What follows are the calculated minimum direct gap and effective hole mass of 7 crystals that contain gallium. The method was LDA, and the program was SIESTA 5.4.2. The crystal structures were relaxed beforehand with HSE06. The mean atomic mass comes from the formula alone, not from the calculations.

| crystal | mean atomic mass (u) | minimum direct gap (eV) | hole mass (mₑ) |
|---|---|---|---|
| AlGaCu2Se4 (I-4) | 67.46 | 0.60 | 0.240 |
| ZnGa2CdCu2S6 (P1) | 53.06 | 0.51 | 0.366 |
| Li2AlGaSe4 (I-4) | 53.31 | 2.49 | 0.487 |
| GaCuS2 (I-42d) | 49.35 | 1.03 | 0.389 |
| RbGaSbH (P3m1) | 69.49 | 0.54 | 0.086 |
| AgGaS2 (P3m1) | 60.43 | 1.04 | 0.517 |
| AlGaAg2Se4 (I-4) | 78.54 | 0.74 | 0.255 |

In most cases, the crystals with the larger effective hole mass also show the larger minimum direct gap. ZnGa2CdCu2S6 and AlGaCu2Se4 break the pattern. The effective hole mass of ZnGa2CdCu2S6, 0.366 mₑ, is larger than the 0.240 mₑ of AlGaCu2Se4. Even so, its minimum direct gap is smaller: 0.51 eV against 0.60 eV. The effective hole mass spans a range from 0.086 mₑ for RbGaSbH to 0.517 mₑ for AgGaS2. Computing a crystal's properties does not show that it can be made. Several of these crystals exist only on paper.